For each of 6 crystals of space group P4/mmm that contain oxygen, the table shows the mean nearest-neighbour distance, density, minimum optical phonon frequency and maximum zone-centre phonon frequency without LO shift. These are calculated values (PBE, SIESTA).

<table>
<tr><th>crystal</th><th>mean nearest-neighbour distance (Å)</th><th>density (g/cm³)</th><th>min. optical phonon at Γ (cm⁻¹)</th><th>max. phonon at Γ, no LO shift (cm⁻¹)</th></tr>
<tr><td>Ba2ZrHfO6</td><td>2.28</td><td>7.056</td><td>81</td><td>703</td></tr>
<tr><td>Sr2NbAlO6</td><td>2.13</td><td>5.275</td><td>66</td><td>733</td></tr>
<tr><td>YCd4AsO4</td><td>2.36</td><td>6.405</td><td>50</td><td>442</td></tr>
<tr><td>BaTi2SnO6</td><td>2.15</td><td>5.852</td><td>−195</td><td>671</td></tr>
<tr><td>SrZnO2</td><td>2.41</td><td>5.342</td><td>−253</td><td>470</td></tr>
<tr><td>Sr2LaNbO6</td><td>2.27</td><td>5.086</td><td>−283</td><td>771</td></tr>
</table>

The range of density runs from 5.086 g/cm³ for Sr2LaNbO6 up to 7.056 g/cm³ for Ba2ZrHfO6. The minimum optical phonon frequency mostly goes up with the density. BaTi2SnO6 and Sr2NbAlO6 run the other way. The density of BaTi2SnO6, at 5.852 g/cm³, is higher than the 5.275 g/cm³ of Sr2NbAlO6, yet the minimum optical phonon frequency of BaTi2SnO6 is lower, at −195 cm⁻¹ against 66 cm⁻¹. Crystals that contain strontium (3 of them) average 5.234 g/cm³ in density, against 6.438 g/cm³ for the remainder. Sr2NbAlO6 and SrZnO2 have nearly the same density (5.275 g/cm³ and 5.342 g/cm³) but clearly different minimum optical phonon frequency (66 cm⁻¹ and −253 cm⁻¹).

Read any negative entry as an imaginary frequency. A mode like that tells us this form of the structure is not stable.